Maximum shift of a host atom, defect formation energy and outward shift of the neighbours of point defects in crystals that contain selenium

Using the unnamed code with rVV10, we calculated the maximum shift of a host atom, defect formation energy and outward shift of the neighbours of 10 point defects in crystals that contain selenium. The table summarises these values.

| crystal | crystal structure | defect | max. shift of a host atom (Å) | defect formation energy (eV) | mean outward shift of neighbours (Å) |
|---|---|---|---|---|---|
| Zr4Te3Se3S2 | P3m1 | Se vacancy (site 3 of 3), cell of 47 atoms | 0.75 | 2.28 | 0.290 |
| Zr3WSe6S2 | P3m1 | Se vacancy (site 3 of 6), cell of 35 atoms | 0.56 | 2.29 | 0.252 |
| Zr3TiTe7Se | P3m1 | Zr vacancy (site 3 of 3), cell of 35 atoms | 0.62 | 4.49 | 0.227 |
| GeBiSb3Se7 | P3m1 | Se-on-Sb antisite (site 3 of 3), cell of 36 atoms | 0.18 | 1.54 | 0.097 |
| Hf2TeSeS2 | P3m1 | Se vacancy, cell of 23 atoms | 0.04 | 3.78 | 0.038 |
| WMo3Te6Se2 | P3m1 | Mo vacancy (site 1 of 3), cell of 35 atoms | 0.23 | 3.14 | 0.028 |
| Sc2GeTe2Se2 | R3m | Sc vacancy (next to 3 Se and 3 Te), cell of 27 atoms | 0.59 | 3.15 | 0.008 |
| Bi2Sb2Te3Se3 | R3m | Sb vacancy (site 2 of 2), cell of 29 atoms | 0.11 | 2.27 | 0.002 |
| MoSeS | Pnma | S vacancy, cell of 23 atoms | 0.05 | 3.26 | -0.026 |
| V2Mo2Te7Se | P3m1 | Mo vacancy (site 1 of 2), cell of 35 atoms | 0.07 | 3.03 | -0.055 |

The largest outward shift of the neighbours in the table belongs to the Se vacancy in Zr4Te3Se3S2 (0.290 Å). The smallest outward shift of the neighbours belongs to the Mo vacancy in V2Mo2Te7Se (-0.055 Å). Crystals with a larger outward shift of the neighbours mostly have a larger maximum shift of a host atom as well, although this is a tendency rather than a strict rule. An exception appears with the Se-on-Sb antisite in GeBiSb3Se7 and the Sc vacancy in Sc2GeTe2Se2. The maximum shift of a host atom of the Se-on-Sb antisite in GeBiSb3Se7 is smaller (0.18 Å, against 0.59 Å for the Sc vacancy in Sc2GeTe2Se2), even though the Se-on-Sb antisite in GeBiSb3Se7 has the larger outward shift of the neighbours (0.097 Å, against 0.008 Å). The Se vacancy in Hf2TeSeS2 and the Sb vacancy in Bi2Sb2Te3Se3 form a further exception. The outward shift of the neighbours of the Se vacancy in Hf2TeSeS2 is larger (0.038 Å against 0.002 Å for the Sb vacancy in Bi2Sb2Te3Se3), while the maximum shift of a host atom of the Se vacancy in Hf2TeSeS2 is smaller, with 0.04 Å against 0.11 Å. For the 3 crystals that contain zirconium, the mean outward shift of the neighbours comes to 0.256 Å. The remaining crystals average 0.013 Å. For these energies, the defects are neutral and the pure elements serve as the source and sink of atoms.